These are calculated values, not measured ones: effective electron mass, band gap and volume per atom for 9 crystals of space group C2/m, computed with r2SCAN using the unnamed plane-wave code. The mean atomic mass is given by the composition, so it does not come out of the calculations.

| crystal | electron mass (mₑ) | mean atomic mass (u) | band gap (eV) | volume per atom (Å³) |
|---|---|---|---|---|
| Cs2CuAgO2 | 0.983 | 78 | 1.41 | 27.999 |
| GeSnO4 | 0.422 | 43 | 2.90 | 20.298 |
| Y4PIO4 | 1.717 | 58 | 0.61 | 18.359 |
| NaCu7O4 | 1.373 | 44 | 1.09 | 13.507 |
| Mg2Nb2O7 | 2.010 | 31 | 3.90 | 13.492 |
| AlInCu2O4 | 0.541 | 42 | 1.28 | 11.780 |
| Al2GaAg3O6 | 0.455 | 45 | 1.65 | 11.325 |
| Na2CO3 | 0.612 | 18 | 4.84 | 11.230 |
| Al2InCu3O6 | 0.609 | 38 | 1.66 | 11.064 |

- Al2InCu3O6 sits at the low end with a volume per atom of 11.064 Å³, and Cs2CuAgO2 at the high end with 27.999 Å³.
- There is a tendency for the mean atomic mass to be higher where the volume per atom is larger.
- The trend breaks for GeSnO4 and Al2GaAg3O6. Although GeSnO4 has the larger volume per atom of the two (20.298 Å³ and 11.325 Å³), its mean atomic mass is lower, at 43 u against 45 u.